The following table contains calculated values: the maximum gap near the Fermi level and maximum atomic spin moment of 9 point defects in crystals that contain hafnium, obtained with WC in SIESTA 5.4.2. All structures were first relaxed with PBEsol, and the calculations were then performed on them.

<table>
<tr><th>crystal</th><th>crystal structure</th><th>defect</th><th>max. gap near the Fermi level (eV)</th><th>max. spin moment of an atom (μB)</th></tr>
<tr><td>Hf3Si3N8</td><td>R3</td><td>Si vacancy, cell of 27 atoms</td><td>1.361</td><td>0.487</td></tr>
<tr><td>Ba2HfTiO6</td><td>Pmm2</td><td>16.7% N</td><td>1.034</td><td>0.635</td></tr>
<tr><td>Zr3HfO8</td><td>Amm2</td><td>Zr vacancy (site 1 of 2), cell of 23 atoms</td><td>3.001</td><td>0.702</td></tr>
<tr><td>Hf2TiVO8</td><td>Pm</td><td>Cl-doped, cell of 24 atoms</td><td>2.539</td><td>1.698</td></tr>
<tr><td>HfSi3O8</td><td>C2/m</td><td>6.25% N</td><td>2.491</td><td>0.613</td></tr>
<tr><td>HfTi3O8</td><td>Cmmm</td><td>Ti vacancy (site 1 of 2), cell of 23 atoms</td><td>2.070</td><td>0.526</td></tr>
<tr><td>ZrHfTi2O8</td><td>C222</td><td>Ti vacancy, cell of 35 atoms</td><td>1.554</td><td>0.898</td></tr>
<tr><td>HfTi2VO8</td><td>P2/m</td><td>O interstitial, cell of 25 atoms</td><td>0.972</td><td>0.932</td></tr>
<tr><td>HfO2</td><td>P4_2/nmc</td><td>Hf vacancy, +3% biaxial strain in the (001) plane, cell of 23 atoms</td><td>3.729</td><td>0.604</td></tr>
</table>

The maximum gap near the Fermi level ranges from 0.972 eV for the O interstitial in HfTi2VO8 to 3.729 eV for the Hf vacancy in HfO2. In this table, the maximum atomic spin moment and the maximum gap near the Fermi level show no clear relation. The maximum atomic spin moment of HfSi3O8 with 6.25% N, 0.613 μB, lies close to that of the Hf vacancy in HfO2, 0.604 μB. The maximum gap near the Fermi level, however, is 2.491 eV for HfSi3O8 with 6.25% N and 3.729 eV for the Hf vacancy in HfO2.